Minimum direct gap and minimum optical phonon frequency across crystals of three elements

This brief covers 9 crystals of three elements. For each, it gives minimum direct gap and minimum optical phonon frequency. The values come from HSE06 calculations run in the unnamed code.

| crystal | minimum direct gap (eV) | min. optical phonon at Γ (cm⁻¹) |
|---|---|---|
| Al4GaN5 (R-3m) | 5.735 | 140 |
| ZnGa2O4 (spinel) | 4.590 | 135 |
| LaCuO2 (R-3m) | 3.969 | 116 |
| MgGeP2 (I-42d) | 2.108 | 115 |
| InAgO2 (R-3m) | 2.537 | 82 |
| GaIn4N5 (R-3m) | 1.416 | 75 |
| MgHgTe2 (I-42d) | 1.576 | 29 |
| BaW2S6 (C2/m) | 1.573 | 26 |
| ZnCdO2 (P4/mmm) | 2.715 | -107 |

Al4GaN5 has the largest minimum direct gap in the table: 5.735 eV. GaIn4N5 has the smallest: 1.416 eV. The minimum direct gap and the minimum optical phonon frequency tend to rise together. Crystals with a larger minimum direct gap mostly have a higher minimum optical phonon frequency. Compare ZnCdO2 with GaIn4N5. The minimum direct gap of ZnCdO2 is larger, at 2.715 eV against 1.416 eV. The minimum optical phonon frequency of ZnCdO2 is lower, at -107 cm⁻¹ against 75 cm⁻¹. This breaks the trend. A mean minimum direct gap of 3.914 eV holds for the 3 crystals that contain gallium. The remaining ones average 2.413 eV.

A negative frequency in this table stands for an imaginary frequency. An imaginary frequency means the structure is not stable in this form.